Here we present maximum atomic spin moment and formation energy for 15 crystals that contain sodium, all calculated with PBE+U in VASP.

```
crystal       structure  max. spin moment of an atom (μB)  formation energy (eV/atom)
Na5EuNbAs4           Cc                               6.7                      -0.619
RbNaCoO2           C2/c                               2.6                      -1.412
Na2Ni5Ge4O14        P-1                               1.8                      -1.724
NaCrFeO4         P4_322                               4.2                      -1.844
Na2NiGeO4            Pc                               1.8                      -1.879
NaLiMn3O7          Fmmm                               3.1                      -1.961
Na3Cr4O8           Pmmn                               2.9                      -2.213
NaV4Cr3O12           P1                               3.7                      -2.290
Na2Li2V5O12         P-3                               1.7                      -2.378
Na2V4O9            C2/m                               1.1                      -2.400
Na2NiSi2O6         Fdd2                               1.8                      -2.585
NaVAgF6              P1                               1.0                      -2.709
RbNa2Fe2F7       I4/mmm                               3.8                      -2.772
NaGdVO4            Pbcm                               6.8                      -2.916
NaZrCoF7           Cmcm                               2.8                      -3.332
```

The formation energy does not follow the maximum atomic spin moment in any obvious way here. With almost equal maximum atomic spin moments of 6.7 μB and 6.8 μB, Na5EuNbAs4 and NaGdVO4 still differ clearly in formation energy: -0.619 eV/atom against -2.916 eV/atom.

The 3 crystals that contain fluorine have a mean formation energy of -2.938 eV/atom, compared with -2.018 eV/atom for the rest. Na5EuNbAs4 shows the highest formation energy in the table, at -0.619 eV/atom, while NaZrCoF7 shows the lowest, at -3.332 eV/atom.